**A data brief on films with (100) faces that contain tin: work function and surface energy**

The table below gives the work function and surface energy of 8 films with (100) faces that contain tin, calculated with PBE in VASP.

```
crystal,crystal structure,film,work function (eV),surface energy (J/m²)
SnPb4S5(100),I4/mmm,6.3 Å,3.89,0.50
GaSn(100),I-4m2,8.3 Å,3.96,0.41
Sn(100),Imma,14.4 Å,4.05,0.37
Mg6SiGeSn(100),Imm2,6.9 Å,4.10,0.74
CuAuSn8(100),C222,13.3 Å,4.18,0.52
Ti2NiSn(100),Ama2,4.6 Å,4.24,1.25
ZrSnTe(100),P4/nmm,6.2 Å,4.25,0.94
NiCu2Sn(100),Ama2,6.5 Å,4.54,1.00
```

At 1.25 J/m², the surface energy of Ti2NiSn(100) is the highest in the set. At the other end is Sn(100), with 0.37 J/m². As a rule, the surface energy is higher where the work function is larger, though the trend is not strict. One exception is Sn(100). Its work function of 4.05 eV is larger than the 3.89 eV of SnPb4S5(100), but its surface energy, 0.37 J/m², is lower than that of SnPb4S5(100), 0.50 J/m².